The table below lists the effective electron mass, volume per atom and density of 10 crystals that contain oxygen, calculated with rVV10 in the unnamed code.

| crystal | electron mass (mₑ) | volume per atom (Å³) | density (g/cm³) |
|---|---|---|---|
| H8C16O3 (P2_12_12_1) | 2.12 | 9.8 | 1.556 |
| CdHg3O4 (Pm) | 1.08 | 16.2 | 9.971 |
| H16C11O2 (P-1) | 1.03 | 7.9 | 1.302 |
| H2C10SO2F4 (P-1) | 1.03 | 11.5 | 1.986 |
| HfTi2GeO8 (Pmm2) | 0.53 | 11.4 | 5.768 |
| GeO (Cmce) | 0.38 | 15.6 | 4.714 |
| ScTaPb2O6 (Pmm2) | 0.33 | 14.1 | 8.666 |
| PbO (Pbcm) | 0.31 | 20.0 | 9.278 |
| SnPb5O6 (Pm) | 0.30 | 20.4 | 8.470 |
| SnO (Cmce) | 0.30 | 18.8 | 5.956 |

Of the crystals in the table, 3 contain carbon. Their mean effective electron mass is 1.39 mₑ, against 0.46 mₑ for the others. As a rule, though not without exception, a crystal with a larger effective electron mass has a smaller volume per atom. An exception: CdHg3O4 has a larger effective electron mass than HfTi2GeO8 (1.08 mₑ and 0.53 mₑ), but the volume per atom of CdHg3O4, 16.2 Å³, is larger than that of HfTi2GeO8, 11.4 Å³.